Below are 10 crystals of space group Cc. Their formation energy and band gap come from calculations with PBEsol, run in GPAW 26.7.0. One column needs no calculation at all. The mean atomic mass comes straight from the chemical formula.

```json
[
  {"crystal": "Ti2N2O", "formation energy (eV/atom)": -1.920, "band gap (eV)": 1.41, "mean atomic mass (u)": 28},
  {"crystal": "MgSiS3", "formation energy (eV/atom)": -0.914, "band gap (eV)": 2.64, "mean atomic mass (u)": 30},
  {"crystal": "Al2S3", "formation energy (eV/atom)": -1.059, "band gap (eV)": 2.76, "mean atomic mass (u)": 30},
  {"crystal": "Al2GaAs3", "formation energy (eV/atom)": -0.388, "band gap (eV)": 1.34, "mean atomic mass (u)": 58},
  {"crystal": "Ni3IrSi4", "formation energy (eV/atom)": -0.627, "band gap (eV)": 0.00, "mean atomic mass (u)": 60},
  {"crystal": "Cd2SeS", "formation energy (eV/atom)": -0.597, "band gap (eV)": 0.74, "mean atomic mass (u)": 84},
  {"crystal": "GaSbSe3", "formation energy (eV/atom)": -0.347, "band gap (eV)": 0.85, "mean atomic mass (u)": 86},
  {"crystal": "InSbSe3", "formation energy (eV/atom)": -0.308, "band gap (eV)": 0.65, "mean atomic mass (u)": 95},
  {"crystal": "AlIn2Sb3", "formation energy (eV/atom)": -0.098, "band gap (eV)": 0.23, "mean atomic mass (u)": 104},
  {"crystal": "GaInSb2", "formation energy (eV/atom)": -0.080, "band gap (eV)": 0.00, "mean atomic mass (u)": 107}
]
```

Compare the columns for mean atomic mass and band gap. Where the mean atomic mass is higher, the band gap is mostly smaller. The tendency does not hold everywhere. Take InSbSe3 and Ni3IrSi4. The mean atomic mass of InSbSe3 is 95 u and that of Ni3IrSi4 is 60 u, so InSbSe3 has the higher mean atomic mass. Even so, the band gap of InSbSe3 is larger than that of Ni3IrSi4, 0.65 eV compared with 0.00 eV. Averaged over the 3 crystals that contain sulfur, the band gap is 2.05 eV. Averaged over all other crystals, it is 0.64 eV.